For 8 crystals of space group Fm-3m that contain boron, the lattice parameter a and net spin moment per atom outside the frozen 4f shells were calculated with PBE, using VASP 6.6.1. The results are given in the table below. The mean atomic mass is given by the formula of each crystal and does not come from the calculations.

```
crystal       mean atomic mass (u)  a (Å)  net moment per atom, without frozen 4f (μB)
Tm2Ni21B6                     56.4  10.63                                          0.0
Er2Ni21B6                     56.3  10.64                                          0.0
Dy2Ni21B6                     55.9  10.65                                          0.0
Tb2Co21B6                     55.9  10.67                                          0.8
Er2Fe8Co13B6                  55.6  10.72                                          1.1
Sm2Co12Ni9B6                  55.2  10.70                                          0.5
Sm2Fe8Co13B6                  54.4  10.78                                          1.1
Tm2Mn21B6                     53.7  10.77                                          0.9
```

As a general tendency, the lattice parameter a is larger where the net spin moment per atom outside the frozen 4f shells is larger. One exception concerns Tb2Co21B6 and Sm2Co12Ni9B6. The net spin moment per atom outside the frozen 4f shells is larger for Tb2Co21B6 (0.8 μB) than for Sm2Co12Ni9B6 (0.5 μB), while the lattice parameter a of Tb2Co21B6, at 10.67 Å, is smaller than that of Sm2Co12Ni9B6, at 10.70 Å.